For 7 crystals that contain nitrogen, the table gives the minimum direct gap, density and volume per atom. These are calculated values, obtained with r2SCAN in VASP 6.6.1.

| crystal | minimum direct gap (eV) | density (g/cm³) | volume per atom (Å³) |
|---|---|---|---|
| GaIn4N5 (I-4) | 0.2 | 6.8 | 14.71 |
| Sc3AlN4 (P2/m) | 0.6 | 4.2 | 10.74 |
| YScGa2N4 (P4mm) | 0.9 | 5.9 | 11.58 |
| AlIn2N3 (Imm2) | 0.9 | 6.0 | 13.67 |
| AlIn3N4 (Cmmm) | 1.0 | 7.6 | 11.63 |
| LuYN2 (P-3m1) | 1.0 | 8.6 | 14.03 |
| AlGa2B3N6 (Cm) | 4.3 | 4.6 | 8.49 |

As a rule of thumb, a higher density goes with a larger volume per atom in this table, with some exceptions. AlIn3N4 and GaIn4N5 go against the tendency. Although the density of AlIn3N4 is higher (7.6 g/cm³ versus 6.8 g/cm³), its volume per atom is smaller than that of GaIn4N5 (11.63 Å³ versus 14.71 Å³). The density of a crystal is its mean atomic mass divided by its volume per atom. With the mass in u and the volume in Å³, multiplying by 1.6605 gives the density in g/cm³. Of the crystals in the table, 4 contain aluminium. Their mean volume per atom is 11.13 Å³, while that of the others is 13.44 Å³. The volume per atom is largest for GaIn4N5, at 14.71 Å³, and smallest for AlGa2B3N6, at 8.49 Å³.